## A comparison of densities of states near the Fermi level across crystals that contain niobium

Using RPBE in Quantum ESPRESSO, I worked out the densities of states near the Fermi level for 8 crystals that contain niobium, and these calculated values make up the table below. All structures had first been relaxed with PBE, and these relaxed structures were then used for the calculations. It should be said that the mean atomic mass is taken from the formula and is not an output of the calculations.

\begin{tabular}{lrrr}
\hline
crystal & structure & mean atomic mass (u) & DOS within 0.2 eV of the Fermi level (states/eV per atom) \\
\hline
TaNbN2 & P-6m2 & 75 & 0.061 \\
Ba2NbPO6 & P4/mmm & 49 & 0.062 \\
NbN & WC type & 53 & 0.109 \\
Ba2NbBiO6 & P4/mmm & 67 & 0.117 \\
Hf3NbN4 & R-3m & 86 & 0.339 \\
TiNbCN & R3m & 42 & 0.356 \\
TaNbSe3 & P2\_1/m & 102 & 0.442 \\
TiNb3N4 & R-3m & 48 & 0.492 \\
\hline
\end{tabular}

Looking at the density of states near the Fermi level, the two ends of the range are TiNb3N4 at 0.492 states/eV per atom and TaNbN2 at 0.061 states/eV per atom. For these crystals, the mean atomic mass and the density of states near the Fermi level seem to vary independently of each other.